## Calculated mean nearest-neighbour distance, effective hole mass and band gap for crystals that contain lead

Here we look at 9 crystals that contain lead. For each one, the table gives the mean nearest-neighbour distance, effective hole mass and band gap as calculated with PBE using VASP.

```
crystal     structure  mean nearest-neighbour distance (Å)  hole mass (mₑ)  band gap (eV)
Sc2PbSe4         Pnma                               2.7597             0.5          1.187
Sc2TiPbO6      Pmn2_1                               2.0496             1.7          2.114
K2SnPbBr6      P4/mmm                               3.1814             0.1          1.040
Mg2Pb3Se5      I4/mmm                               2.7969             0.2          0.723
WSi2PbO8           Pm                               1.8400             0.8          0.494
TaPb2BiO6       Fm-3m                               2.2343             0.3          0.733
Cs2SrPbCl6     P4/mmm                               3.0987             0.3          2.803
Mg2Pb4SeS5       P3m1                               2.6656             1.2          1.320
LaScPbO4         I4mm                               2.1571             0.9          2.098
```

Among these crystals, K2SnPbBr6 has the largest mean nearest-neighbour distance (3.1814 Å). The smallest value, 1.8400 Å, is found for WSi2PbO8. One trend stands out: when the mean nearest-neighbour distance is larger, the effective hole mass is in most cases smaller. Not every pair follows it. Compare Mg2Pb4SeS5 and WSi2PbO8: the mean nearest-neighbour distance of Mg2Pb4SeS5 is 2.6656 Å, that of WSi2PbO8 is 1.8400 Å, but for the effective hole mass we find 1.2 mₑ for Mg2Pb4SeS5 and 0.8 mₑ for WSi2PbO8, so the effective hole mass of Mg2Pb4SeS5 is larger.